Calculated values of mean nearest-neighbour distance and surface energy for films with (001) faces

The mean nearest-neighbour distance and surface energy of 7 films with (001) faces are listed in the table below. All values were calculated with MACE-MPA-0+D3(BJ) in MACE 0.3.16.

| crystal | crystal structure | film | mean nearest-neighbour distance (Å) | surface energy (J/m²) |
|---|---|---|---|---|
| Sc2TaNbO8(001) | Immm | 6.8 Å | 1.9857 | 0.7 |
| ZrTiO4(001) | C2/m | 13.0 Å | 1.9184 | 0.6 |
| TiO2(001) | I4_1/amd | 4.8 Å | 1.9285 | 1.3 |
| NaLuO2(001) | I4_1/amd | 5.0 Å | 2.1935 | 1.3 |
| MgTi2O5(001) | Cmcm | 15.2 Å | 1.8666 | 1.5 |
| La2CdSnO6(001) | P2_1/c | 6.0 Å | 2.1339 | 1.1 |
| Ga2O3(001) | C2/m | 11.4 Å | 1.8615 | 1.2 |

The largest mean nearest-neighbour distance in the table is found for NaLuO2(001) (2.1935 Å), and the smallest mean nearest-neighbour distance for Ga2O3(001) (1.8615 Å). The surface energy and the mean nearest-neighbour distance do not appear to be related in any systematic way here.